For 19 crystals that contain cadmium, effective electron mass, mean nearest-neighbour distance, effective hole mass and formation energy were calculated with r2SCAN using VASP. The results are given below.

| crystal | electron mass (mₑ) | mean nearest-neighbour distance (Å) | hole mass (mₑ) | formation energy (eV/atom) |
|---|---|---|---|---|
| Mg6CdO7 (I4/mmm) | 0.46 | 2.08 | 0.629 | -2.71 |
| MgCdO2 (P4/nmm) | 0.26 | 2.11 | 0.747 | -2.05 |
| MgZn3Cd2O6 (Cm) | 0.18 | 2.01 | 0.576 | -1.70 |
| Mg3CdSe4 (Cm) | 0.19 | 2.58 | 0.743 | -1.29 |
| ScCdPS (R3m) | 0.27 | 2.50 | 1.790 | -1.03 |
| MgZnCd2Se4 (Cm) | 0.14 | 2.54 | 0.337 | -0.94 |
| Mg2Zn3CdTe2Se4 (Cm) | 0.15 | 2.54 | 0.386 | -0.92 |
| Mn2Cd4Se3S3 (P3m1) | 0.12 | 2.53 | 0.442 | -0.84 |
| AlGa3Cd2Se8 (C2) | 0.18 | 2.45 | 0.399 | -0.80 |
| In2CdSeS3 (P1) | 0.20 | 2.51 | 0.472 | -0.76 |
| Cd4HgSe5 (Imm2) | 0.06 | 2.66 | 0.202 | -0.65 |
| Li4CdP2 (R-3m) | 0.50 | 2.48 | 0.650 | -0.64 |
| Al2GaCd3As3Se3 (Cm) | 0.10 | 2.49 | 0.216 | -0.64 |
| Cd2SnPb2Se5 (R3m) | 0.17 | 2.96 | 0.286 | -0.60 |
| Cd5Te4S (R3m) | 0.11 | 2.75 | 0.224 | -0.58 |
| MnCdTe2 (Cm) | 0.18 | 2.76 | 0.353 | -0.58 |
| CdHgS2 (P-4m2) | 0.07 | 2.55 | 0.192 | -0.49 |
| ZnCdHg2Te4 (I-42m) | 0.03 | 2.73 | 0.083 | -0.37 |
| Ga4CdSb4S (R3m) | 0.04 | 2.58 | 0.075 | -0.34 |

Cd2SnPb2Se5 has the largest mean nearest-neighbour distance, at 2.96 Å. MgZn3Cd2O6 has the smallest, at 2.01 Å. Formation energy and mean nearest-neighbour distance tend to move together here. Crystals with a higher formation energy mostly show a larger mean nearest-neighbour distance. The tendency does not hold for Li4CdP2 compared with Mg3CdSe4. With formation energy values of -0.64 eV/atom and -1.29 eV/atom, their mean nearest-neighbour distances are 2.48 Å and 2.58 Å, so the mean nearest-neighbour distance of Li4CdP2 is smaller.